# Crystals of space group Pmmm compared by mean nearest-neighbour distance, lattice parameter c and formation energy

Values of mean nearest-neighbour distance, lattice parameter c and formation energy were computed with PBEsol+D3(BJ) in SIESTA 5.4.2 for 6 crystals of space group Pmmm. They are listed below.

| crystal | mean nearest-neighbour distance (Å) | c (Å) | formation energy (eV/atom) |
|---|---|---|---|
| NaCdHBr2 | 2.498 | 7.7242 | -1.03 |
| NaMgHBr2 | 2.450 | 7.4082 | -1.34 |
| NaZnHBr2 | 2.379 | 7.3101 | -1.00 |
| GeSnO4 | 1.964 | 6.5626 | -1.64 |
| SiGeSn2O8 | 1.913 | 6.5329 | -1.83 |
| SnSiO4 | 1.883 | 6.4676 | -2.03 |

The formation energy ranges from -2.03 eV/atom for SnSiO4 to -1.00 eV/atom for NaZnHBr2. Crystals with a larger lattice parameter c mostly also have a higher formation energy. NaCdHBr2 has a larger lattice parameter c than NaZnHBr2 (7.7242 Å against 7.3101 Å), but its formation energy is lower (-1.03 eV/atom against -1.00 eV/atom). The mean formation energy is -1.12 eV/atom for the 3 crystals that contain bromine and -1.83 eV/atom for all other crystals in the table.